The table lists the maximum shift of a host atom and outward shift of the neighbours of 13 cadmium vacancies, as calculated with SevenNet-0 in SevenNet.

| crystal | crystal structure | defect | max. shift of a host atom (Å) | mean outward shift of neighbours (Å) |
|---|---|---|---|---|
| CdGeAs2 | I-42d | Cd vacancy, cell of 31 atoms | 0.38 | -0.35 |
| NaCd3 | Fm-3m | Cd vacancy (next to 8 Cd), cell of 31 atoms | 0.24 | -0.24 |
| Cd3As2 | P4_2/nmc | Cd vacancy (site 1 of 3), cell of 39 atoms | 0.55 | -0.06 |
| ZnCdGe2O6 | R3 | Cd vacancy, cell of 39 atoms | 0.87 | -0.02 |
| ZnCdSn2O6 | R3 | Cd vacancy, cell of 39 atoms | 0.21 | 0.05 |
| Mg2CdO3 | I4/mmm | Cd vacancy, cell of 29 atoms | 0.11 | 0.08 |
| CsCd4As3 | R-3m | Cd vacancy (4-fold site), cell of 31 atoms | 0.44 | 0.09 |
| Zn2CdO3 | P3m1 | Cd vacancy, cell of 23 atoms | 0.19 | 0.10 |
| RbCdF3 | cubic perovskite | Cd vacancy, cell of 39 atoms | 0.29 | 0.14 |
| CdCl2 | – | Cd vacancy, sheet, cell of 35 atoms | 0.21 | 0.21 |
| CdF2 | fluorite | Cd vacancy, cell of 23 atoms | 0.22 | 0.22 |
| CsCdF3 | cubic perovskite | Cd vacancy, cell of 34 atoms | 0.31 | 0.25 |
| CdO | zinc blende | Cd vacancy, cell of 31 atoms | 0.40 | 0.40 |

The maximum shift of a host atom ranges from 0.11 Å for the Cd vacancy in Mg2CdO3 to 0.87 Å for the Cd vacancy in ZnCdGe2O6. No systematic connection is found between the maximum shift of a host atom and the outward shift of the neighbours of the crystals listed.